### Films with (0001) faces: work function and density of states near the Fermi level

Calculations with PBE in CP2K give the work function and density of states near the Fermi level of the 6 films with (0001) faces shown in the table. These calculations start from structures relaxed with LDA.

```
crystal       crystal structure    film  work function (eV)  DOS within 0.2 eV of the Fermi level (states/eV per atom)
La3Sc(0001)            P6_3/mmc   5.7 Å               3.453                                                        1.5
Ti2O3(0001)                R-3c  11.5 Å               2.954                                                        0.9
Mo2P2O(0001)               R-3m   6.2 Å               4.790                                                        0.9
TaSi2(0001)              P6_222   4.4 Å               4.518                                                        0.6
Hf(0001)                 P6/mmm  13.1 Å               3.198                                                        0.7
Ti3Pb(0001)            P6_3/mmc   9.4 Å               4.312                                                        1.5
```

No clear trend connects the density of states near the Fermi level with the work function for these crystals. The work function is largest for Mo2P2O(0001) and smallest for Ti2O3(0001), at 4.790 eV and 2.954 eV respectively.